Below are calculated outward shift of the neighbours and maximum shift of a host atom for 9 point defects in crystals that contain nitrogen. The values come from SevenNet-0 calculations run in SevenNet 0.13.0.

| crystal | crystal structure | defect | mean outward shift of neighbours (Å) | max. shift of a host atom (Å) |
|---|---|---|---|---|
| ZrHfN2 | Pm | Hf vacancy (site 1 of 3), cell of 23 atoms | 0.13 | 0.14 |
| ScAlN2 | Cm | Sc vacancy (site 2 of 3), cell of 35 atoms | 0.10 | 0.17 |
| Ge2SiN4 | P2_1/m | Ge-on-Si antisite, cell of 28 atoms | 0.08 | 0.09 |
| Hf3Ti3N4O6 | Amm2 | Hf-on-Ti antisite (next to 2 N and 4 O), cell of 48 atoms | 0.07 | 0.13 |
| GaAl3N4 | P3m1 | Ga-on-Al antisite (site 1 of 3), cell of 32 atoms | 0.05 | 0.06 |
| ScIn3N4 | P4/mmm | In-on-Sc antisite, −3% biaxial strain in the (001) plane, cell of 32 atoms | 0.03 | 0.07 |
| GaIn3N4 | P3m1 | N vacancy (site 1 of 4), cell of 31 atoms | -0.11 | 0.12 |
| NbMoN2 | P-6m2 | N vacancy, cell of 35 atoms | -0.12 | 0.23 |
| Ga2InN3 | P3m1 | Ga-on-In antisite (site 1 of 2), cell of 36 atoms | -0.16 | 0.18 |

The outward shift of the neighbours ranges from -0.16 Å for the Ga-on-In antisite in Ga2InN3 to 0.13 Å for the Hf vacancy in ZrHfN2. In this set, knowing the outward shift of the neighbours gives no useful indication of the maximum shift of a host atom.